## Crystals of space group P-6m2: Fermi velocity and density of states near the Fermi level

The 8 crystals of space group P-6m2 in the table come with their Fermi velocity and density of states near the Fermi level. These are PBEsol results from GPAW. All calculations start from structures relaxed with PBE. The column for mean atomic mass comes from the formula alone.

| crystal | mean Fermi velocity (×10⁵ m/s) | DOS within 0.2 eV of the Fermi level (states/eV per atom) | mean atomic mass (u) |
|---|---|---|---|
| VWSb2 | 2.51 | 0.894 | 119.58 |
| NbWSb2 | 3.32 | 0.724 | 130.07 |
| TaWSb2 | 3.51 | 0.692 | 152.08 |
| NbCrN2 | 2.30 | 0.666 | 43.23 |
| Mn2PbSb | 4.72 | 0.562 | 109.71 |
| Pd2TeSe | 5.07 | 0.546 | 104.85 |
| Al2CuAg | 8.59 | 0.266 | 56.34 |
| LiZnB2 | 10.32 | 0.156 | 23.48 |

In this table, the density of states near the Fermi level tends to drop as the Fermi velocity rises. Compare NbWSb2 (Fermi velocity 3.32 ×10⁵ m/s, density of states near the Fermi level 0.724 states/eV per atom) with NbCrN2 (Fermi velocity 2.30 ×10⁵ m/s, density of states near the Fermi level 0.666 states/eV per atom). Here the crystal with the higher Fermi velocity has the higher density of states near the Fermi level. In the series VWSb2 2.51 ×10⁵ m/s, NbWSb2 3.32 ×10⁵ m/s, TaWSb2 3.51 ×10⁵ m/s, each heavier element gives a larger value of Fermi velocity.